## Crystals of space group Pmc2_1 that contain silicon and their formation energy and lattice parameter a

Below are 9 crystals of space group Pmc2_1 that contain silicon. Their formation energy and lattice parameter a were calculated with PBEsol. The program was SIESTA 5.4.2. The mean atomic mass comes from the formula alone. No calculation was needed for it.

| crystal | formation energy (eV/atom) | a (Å) | mean atomic mass (u) |
|---|---|---|---|
| CoNi3Si2 | −0.6178 | 3.6679 | 48.5 |
| ZrTiSi2 | −0.9115 | 3.7007 | 48.8 |
| CoNiSiGe | −0.4404 | 3.1988 | 54.6 |
| WSiC2 | 0.3137 | 3.2124 | 59.0 |
| ZrNbSi2 | −0.8169 | 3.7368 | 60.1 |
| ZrTaSi2 | −0.7443 | 3.7490 | 82.1 |
| VPt2Si3 | −0.6685 | 3.4760 | 87.6 |
| NiPt3Si4 | −0.6558 | 3.5356 | 94.5 |
| Pt2MoSi3 | −0.6775 | 3.4904 | 95.1 |

- No crystal in the table has a formation energy above that of WSiC2, which is 0.3137 eV/atom. No crystal has one below that of ZrTiSi2, which is −0.9115 eV/atom.
- Compare the formation energy with the lattice parameter a. Where the formation energy is higher, the lattice parameter a tends to be smaller.
- An exception is CoNi3Si2. Its formation energy of −0.6178 eV/atom is higher than the −0.6685 eV/atom of VPt2Si3. Its lattice parameter a of 3.6679 Å is larger than the 3.4760 Å of VPt2Si3.
- Group the crystals by whether they contain zirconium. There are 3 that do, with a mean formation energy of −0.8242 eV/atom. The others have a mean formation energy of −0.4577 eV/atom.